### Crystals of space group P-1: maximum atomic spin moment, volume per atom and band gap on the k-point mesh

For 13 crystals of space group P-1, I give the maximum atomic spin moment, volume per atom and band gap on the k-point mesh below. These are calculated values, obtained with PBE+U as implemented in VASP 6.6.1. A gap below 0.1 eV counts as zero.

```
crystal       max. spin moment of an atom (μB)  volume per atom (Å³)  gap on the k-point mesh (eV)
RbK2VO4                                    0.0                 19.65                           4.0
Li6MnB4O10                                 4.6                  9.88                           3.6
Rb2VTlF6                                   1.9                 19.62                           2.6
MgCr2P4O14                                 2.9                 11.75                           2.5
V2CoP4O14                                  2.8                 12.09                           2.0
Rb2Ni3Ge5O14                               1.8                 13.72                           1.7
BaMn2Ge2O8                                 3.8                 15.95                           1.4
Na3Mn2FeO6                                 4.3                 11.16                           1.2
Rb2K2Mn3O5                                 4.5                 18.67                           1.1
Li3Cr3FeO8                                 4.3                  9.85                           0.8
La5CoRe3O16                                2.6                 13.20                           0.1
Na4Cr6TlO12                                3.0                 11.72                           0.0
Mn3ReO6                                    4.6                 11.43                           0.0
```

I see a tendency for a larger volume per atom to go with a smaller maximum atomic spin moment. It is not without exceptions. Compare Rb2K2Mn3O5 with MgCr2P4O14: Rb2K2Mn3O5 has the larger volume per atom (18.67 Å³ versus 11.75 Å³), but a maximum atomic spin moment (4.5 μB) that is larger than that of MgCr2P4O14 (2.9 μB). For RbK2VO4 and Rb2VTlF6, a near match in volume per atom (19.65 Å³, 19.62 Å³) comes with a clear gap in maximum atomic spin moment (0.0 μB, 1.9 μB). RbK2VO4 has the largest volume per atom here (19.65 Å³), while Li3Cr3FeO8 has the smallest (9.85 Å³).